### Mean nearest-neighbour distance and surface energy of films with (11-20) faces that contain silver

The mean nearest-neighbour distance and surface energy given here for 7 films with (11-20) faces that contain silver were obtained by calculation, with EAM as the method and LAMMPS as the code.

| crystal | crystal structure | film | mean nearest-neighbour distance (Å) | surface energy (J/m²) |
|---|---|---|---|---|
| Cu3AgPt(11-20) | R3m | 5.5 Å | 2.53 | 1.8 |
| AlCuAg(11-20) | R3m | 4.3 Å | 2.60 | 1.3 |
| CoAg(11-20) | R-3m | 9.3 Å | 2.58 | 1.3 |
| AlCuAg2(11-20) | P3m1 | 4.2 Å | 2.66 | 1.3 |
| NiAg(11-20) | WC type | 9.6 Å | 2.55 | 1.2 |
| Al3Ag(11-20) | P-6m2 | 4.3 Å | 2.73 | 1.1 |
| AlAg(11-20) | R-3m | 7.3 Å | 2.77 | 1.1 |

The largest mean nearest-neighbour distance in this set belongs to AlAg(11-20) (2.77 Å), and the smallest mean nearest-neighbour distance belongs to Cu3AgPt(11-20) (2.53 Å). For most pairs of crystals in the table, the one whose surface energy is higher has the smaller mean nearest-neighbour distance. One exception is AlCuAg(11-20) compared with NiAg(11-20). Although the surface energy of AlCuAg(11-20) is higher, at 1.3 J/m² against 1.2 J/m², its mean nearest-neighbour distance of 2.60 Å is larger than the 2.55 Å of NiAg(11-20).